Calculated values of energy above the bulk, density of states near the Fermi level, work function and mean nearest-neighbour distance are reported here for 9 sheets that contain selenium. They were obtained with CP2K 2026.2 at the LDA level.

| crystal | form | energy above the bulk (J/m²) | DOS within 0.2 eV of the Fermi level (states/eV per atom) | work function (eV) | mean nearest-neighbour distance (Å) |
|---|---|---|---|---|---|
| CoMoSe2S2 | 2 layers | 0.4 | 0.706 | 4.8 | 2.302 |
| NiSe | 2 layers | 0.6 | 1.105 | 4.8 | 2.319 |
| TiSe2 | 4 layers | 0.3 | 0.308 | 5.5 | 2.515 |
| TiSnSe4 | 2 layers | 0.2 | 0.229 | 5.8 | 2.557 |
| TiTeSe | single layer | 0.3 | 0.423 | 5.1 | 2.580 |
| ZrSnSe4 | single layer | 0.2 | 0.205 | 6.0 | 2.665 |
| ZrTeSe | 3 layers | 0.2 | 0.238 | 5.2 | 2.723 |
| Sc2Te2Se | 2 layers | 0.3 | 0.126 | 5.4 | 2.785 |
| Bi3Se4 | single layer | 0.3 | 0.339 | 4.7 | 2.878 |

ZrSnSe4 shows the largest work function of all entries, 6.0 eV. At the other end of the range lies Bi3Se4, with 4.7 eV. Crystals with a larger work function generally have a lower density of states near the Fermi level, although the trend is not without exceptions. A comparison of TiSnSe4 and Sc2Te2Se runs against this tendency. TiSnSe4 has the larger work function of the two (5.8 eV against 5.4 eV), while its density of states near the Fermi level (0.229 states/eV per atom) is higher than that of Sc2Te2Se (0.126 states/eV per atom).